### Computed values of effective electron mass, effective hole mass and density for crystals of four elements

Calculations with r2SCAN in VASP yield the effective electron mass, effective hole mass and density of 17 crystals of four elements, which the table collects.

| crystal | electron mass (mₑ) | hole mass (mₑ) | density (g/cm³) |
|---|---|---|---|
| MgZnGa4O8 (F-43m) | 0.278 | 2.43 | 5.7 |
| CsAlBr2Cl2 (R3m) | 0.398 | 1.08 | 3.5 |
| Mg2Zn5CdO8 (Pm) | 0.227 | 0.71 | 5.2 |
| Rb2LiSbI6 (Fm-3m) | 0.370 | 0.86 | 4.2 |
| Zn2GaAgS4 (Ama2) | 0.181 | 0.53 | 4.4 |
| Ga2InBN4 (P3m1) | 0.199 | 0.49 | 6.0 |
| Al4GaB3As8 (Cm) | 0.160 | 0.22 | 4.3 |
| Mg2AlCuSe4 (I-42m) | 0.184 | 0.97 | 4.0 |
| CdPbTeS (R3m) | 0.195 | 0.46 | 7.3 |
| Sc3Al2InN6 (P1) | 0.532 | 0.63 | 5.0 |
| GaB2SbP2 (P3m1) | 0.332 | 0.23 | 4.6 |
| MgCd2Se2S (P2_1) | 0.173 | 0.45 | 4.5 |
| ScAl2GaS6 (R3) | 0.528 | 0.97 | 3.3 |
| Al3B2As3P2 (R3m) | 0.275 | 0.30 | 3.5 |
| CsCdBrCl2 (P4/mmm) | 0.242 | 0.56 | 4.3 |
| Mg4ZnHgO6 (P-3m1) | 0.531 | 1.29 | 6.3 |
| KYZr2O6 (P4/mmm) | 0.545 | 1.62 | 4.9 |

Of the crystals in the table, CdPbTeS has the highest density, 7.3 g/cm³, and ScAl2GaS6 the lowest density, 3.3 g/cm³. The density does not follow the effective hole mass in any recognisable way within this table. A mean density of 3.9 g/cm³ is found for the 6 crystals that contain aluminium, compared with 5.2 g/cm³ for the rest.